For 6 crystals that contain tungsten, the maximum zone-centre phonon frequency without LO shift, Poisson's ratio and shear modulus were computed at the MACE-MPA-0 level in MACE and are listed here.

```
crystal           max. phonon at Γ, no LO shift (cm⁻¹)  Poisson's ratio  shear modulus (GPa)
Al7Ni3WMo (P312)                                321.20             0.32                   55
NiWSi2 (P4/mmm)                                 300.68             0.39                   61
TiNi2W (P4/mmm)                                 186.76             0.34                   71
NbPtIrW (Pmm2)                                  191.45             0.32                  127
HfWMo2N4 (P3m1)                                 565.03             0.30                  160
Ta2WSi6 (C222)                                  412.05             0.24                  175
```

- At the top of the range for Poisson's ratio was NiWSi2 with 0.39. At the bottom was Ta2WSi6 with 0.24.
- In most cases, the crystals with the higher shear modulus showed the lower Poisson's ratio.
- An exception to this was found in TiNi2W compared with Al7Ni3WMo: 71 GPa against 55 GPa for the shear modulus, which is higher for TiNi2W, but 0.34 against 0.32 for the Poisson's ratio, which is higher for TiNi2W.
- The 3 crystals that contain nickel had a mean Poisson's ratio of 0.35, the others one of 0.29.